Below are 15 crystals of three elements with their volume per atom and density. The values come from PBE calculations in the unnamed plane-wave code. The mean atomic mass column is obtained from the formula, not from the calculations.

| crystal | structure | volume per atom (Å³) | density (g/cm³) | mean atomic mass (u) |
|---|---|---|---|---|
| In2GeO3 | P4/mmm | 18.9 | 5.126 | 58.4 |
| Zr3TiN4 | P4/mmm | 11.6 | 6.762 | 47.2 |
| Mn2RuSe4 | P-4m2 | 24.0 | 5.197 | 75.3 |
| SnPb3S4 | Fmm2 | 26.9 | 6.705 | 108.6 |
| Ge2SnN2 | P-6m2 | 22.0 | 4.414 | 58.4 |
| SiGe2C2 | Cmmm | 18.4 | 3.567 | 39.5 |
| Ga2Ge2O3 | I2_13 | 23.0 | 3.437 | 47.5 |
| HfSn2Se6 | R-3 | 30.9 | 5.311 | 98.9 |
| ScGa3N2 | P4mm | 17.8 | 4.381 | 47.0 |
| ScAlN2 | Cm | 12.1 | 3.435 | 25.0 |
| TiTa3Si8 | P1 | 14.6 | 7.739 | 67.9 |
| Mg2Ti2O3 | P6/mmm | 22.0 | 2.071 | 27.5 |
| ScGa2N3 | P-3m1 | 10.3 | 6.067 | 37.7 |
| MgBeS3 | P3m1 | 18.1 | 2.372 | 25.9 |
| In4Bi3P | I-42m | 36.2 | 6.403 | 139.6 |

There is a general tendency for the mean atomic mass to increase with the volume per atom. The tendency does not hold for Mg2Ti2O3 and TiTa3Si8. Although Mg2Ti2O3 has the larger volume per atom of the two (22.0 Å³, 14.6 Å³), its mean atomic mass of 27.5 u is lower than the 67.9 u of TiTa3Si8. The tendency also fails for MgBeS3 and Zr3TiN4. Although MgBeS3 has the larger volume per atom of the two (18.1 Å³, against 11.6 Å³ for Zr3TiN4), its mean atomic mass is lower: 25.9 u as opposed to 47.2 u. The extremes of volume per atom are In4Bi3P with 36.2 Å³ and ScGa2N3 with 10.3 Å³.